Table: formation energy, electron–phonon coupling constant and density of states near the Fermi level for crystals of two elements

Here I collect 12 crystals of two elements together with their formation energy, electron–phonon coupling constant and density of states near the Fermi level. All values come from my own PBEsol calculations in the unnamed code.

| crystal | formation energy (eV/atom) | electron–phonon coupling λ | DOS within 0.2 eV of the Fermi level (states/eV per atom) |
|---|---|---|---|
| Nb7W (I4/mmm) | -0.0161 | 0.96 | 1.26 |
| Ni2Ge (P-62m) | -0.3553 | 0.21 | 0.39 |
| TaW (Cmmm) | -0.0644 | 0.39 | 0.72 |
| Hf2N (CdI2 type) | -1.3291 | 0.65 | 0.82 |
| CuAu3 (Cu3Au type) | -0.0268 | 0.18 | 0.31 |
| ZrAs (NiAs type) | -1.1419 | 0.41 | 0.60 |
| LiAg7 (Fm-3m) | -0.0676 | 0.15 | 0.29 |
| Zr2Ga (I4/mcm) | -0.5110 | 0.52 | 0.92 |
| InAg7 (Fm-3m) | -0.0387 | 0.18 | 0.21 |
| CuAu3 (Cmmm) | 0.0093 | 0.20 | 0.30 |
| TiW3 (P4/mmm) | -0.0515 | 0.30 | 0.68 |
| Ta5V (Cmmm) | 0.0366 | 1.02 | 1.44 |

Where the density of states near the Fermi level is higher, the electron–phonon coupling constant is mostly larger as well. I would point to TaW and ZrAs as a case that goes against this. Although TaW has the higher density of states near the Fermi level (0.72 states/eV per atom, compared with 0.60 states/eV per atom), its electron–phonon coupling constant (0.39) is smaller than that of ZrAs (0.41). If we sort the table by density of states near the Fermi level, InAg7 comes at one end with 0.21 states/eV per atom and Ta5V at the other with 1.44 states/eV per atom.